Longitudinal speed of sound, density and elastic constant C44 of crystals that contain selenium

The table lists 7 crystals that contain selenium. For each, it gives the longitudinal speed of sound, density and elastic constant C44. All values were calculated with PET-OMat-S in UPET.

\begin{tabular}{lrrrr}
\hline
crystal & structure & longitudinal speed of sound (km/s) & density (g/cm³) & C44 (GPa) \\
\hline
ZnCu2SiSe4 & I-4 & 4.462 & 5.1 & 40.65 \\
MnAl4HgSe8 & F-43m & 4.398 & 5.1 & 41.61 \\
GaAgSe2 & P-4m2 & 3.695 & 5.4 & 24.46 \\
MgHgTeSe & P3m1 & 3.151 & 5.6 & 11.41 \\
Sn5Te3Se2 & R-3m & 3.321 & 6.1 & 37.49 \\
AgSe3 & Im-3m & 3.744 & 6.7 & 9.71 \\
MgHg5Te3Se3 & P3m1 & 2.791 & 6.9 & 11.00 \\
\hline
\end{tabular}

Group the crystals by whether they contain tellurium. The 3 that do average 6.2 g/cm³ in density. The others average 5.6 g/cm³. The density and the elastic constant C44 tend to move in opposite directions. A higher density usually comes with a lower elastic constant C44. An exception is Sn5Te3Se2 compared with GaAgSe2. Its density is higher: 6.1 g/cm³ versus 5.4 g/cm³. Its elastic constant C44 is higher: 37.49 GPa versus 24.46 GPa.